# Poisson's ratio and formation energy of crystals of four elements

The table below lists the Poisson's ratio and formation energy of 18 crystals of four elements, calculated with SevenNet-0 in SevenNet.

```
crystal             Poisson's ratio  formation energy (eV/atom)
LaLuGa2O6 (P4/mmm)            0.384                       −2.51
Mn2Fe3Ni4Pd (P4mm)            0.315                        0.04
ZrMnAlCo (F-43m)              0.398                       −0.40
Al6SbAs4P (Cm)                0.308                       −0.45
Zr2HfNbO8 (Cm)                0.413                       −3.17
Sn4Te2SeS (C2/m)              0.288                       −0.37
LaScTa2O8 (Cm)                0.269                       −3.20
SiGeSn2O8 (Immm)              0.286                       −1.84
LaCeB4C4 (P4/m)               0.284                       −0.51
ScInCu2O4 (P312)              0.386                       −1.79
CdSn2Pb3Te6 (Cmmm)            0.289                       −0.37
Fe3Co4Pd4Pt (Pmm2)            0.339                        0.00
GeSnSeS3 (Ima2)               0.277                       −0.30
Lu2YAlO6 (R-3)                0.271                       −3.38
ScAlCu2O4 (P312)              0.329                       −2.23
LiCoIrSi (P3m1)               0.375                       −0.53
Al5Ga3SbP7 (Cm)               0.320                       −0.49
Al4BSb3As2 (Cm)               0.333                       −0.12
```

Of all the crystals in the table, Zr2HfNbO8 has the highest Poisson's ratio (0.413) and LaScTa2O8 has the lowest Poisson's ratio (0.269). We see no consistent pattern linking Poisson's ratio to formation energy among these crystals.